### Debye temperature, elastic constant C12, elastic constant C11 and elastic constant C44 of crystals that contain indium

The Debye temperature, elastic constant C12, elastic constant C11 and elastic constant C44 listed here for 14 crystals that contain indium are calculated values (PBEsol+D3(BJ), SIESTA).

| crystal | elastic Debye temperature (K) | C12 (GPa) | C11 (GPa) | C44 (GPa) |
|---|---|---|---|---|
| In2O3 (R-3c) | 414.9 | 151.94 | 277.77 | 58.9 |
| InAlN2 (P3m1) | 519.9 | 109.91 | 262.11 | 58.8 |
| In3BP4 (P-43m) | 353.4 | 66.61 | 121.73 | 53.0 |
| GaIn3P4 (P-43m) | 318.1 | 58.07 | 104.77 | 47.3 |
| AlInP2 (P3m1) | 367.7 | 57.04 | 130.60 | 29.5 |
| InP (zinc blende) | 289.4 | 55.76 | 95.50 | 42.4 |
| AlIn5P6 (P3m1) | 310.6 | 53.72 | 118.97 | 26.9 |
| InP (wurtzite) | 290.9 | 51.51 | 114.71 | 26.0 |
| InAs (zinc blende) | 237.1 | 50.05 | 83.70 | 35.5 |
| AlInAs2 (P3m1) | 289.7 | 49.78 | 112.80 | 25.3 |
| InAs (wurtzite) | 233.1 | 45.97 | 95.97 | 21.1 |
| InAs (Pa-3) | 233.0 | 43.49 | 96.02 | 26.3 |
| InSb (zinc blende) | 197.6 | 36.89 | 65.55 | 28.0 |
| In2AsP (P-4m2) | 262.9 | 30.64 | 110.25 | 38.8 |

Crystals with a higher Debye temperature tend to have a higher elastic constant C12. An exception: InP (wurtzite) has a higher Debye temperature than InP (zinc blende) (290.9 K against 289.4 K), yet its elastic constant C12 is lower (51.51 GPa against 55.76 GPa). Likewise, In2AsP has a higher Debye temperature than InAs (wurtzite) (262.9 K vs. 233.1 K), while its elastic constant C12 is lower (30.64 GPa vs. 45.97 GPa). The Debye temperature decreases at each step down the group: InP (zinc blende) 289.4 K, InAs (zinc blende) 237.1 K, InSb 197.6 K.